### Mean nearest-neighbour distance, lattice parameter c and formation energy of crystals of space group P-6 that contain carbon

This update covers 8 crystals of space group P-6 that contain carbon, with the mean nearest-neighbour distance, lattice parameter c and formation energy of each calculated with MACE-MPA-0 in MACE 0.3.16.

| crystal | mean nearest-neighbour distance (Å) | c (Å) | formation energy (eV/atom) |
|---|---|---|---|
| Sr2Hg2TeC | 2.926 | 8.7576 | −0.080 |
| Ca2Hg2TeC | 2.828 | 8.4317 | −0.027 |
| TaNb5C6 | 2.157 | 6.0348 | −0.087 |
| TaNbC2 | 2.155 | 6.0653 | −0.066 |
| TaNbCN | 2.100 | 5.9870 | −0.565 |
| TaRuC2 | 2.094 | 5.7950 | 0.427 |
| HfMoCN | 2.092 | 5.9362 | −0.557 |
| TaVC2 | 2.060 | 5.8415 | −0.082 |

- None of the other crystals reaches the lattice parameter c of Sr2Hg2TeC, which is 8.7576 Å, and none goes below that of TaRuC2, which is 5.7950 Å.
- On the whole, the lattice parameter c follows the mean nearest-neighbour distance upward, although some crystals may not fit the trend.
- TaNb5C6 and TaNbC2 go against this. The mean nearest-neighbour distance of TaNb5C6 is larger (2.157 Å versus 2.155 Å), but its lattice parameter c, 6.0348 Å, is smaller than the 6.0653 Å of TaNbC2.
- If we take only the 5 crystals that contain tantalum, their mean lattice parameter c is 5.9447 Å, while the rest of the table averages 7.7085 Å.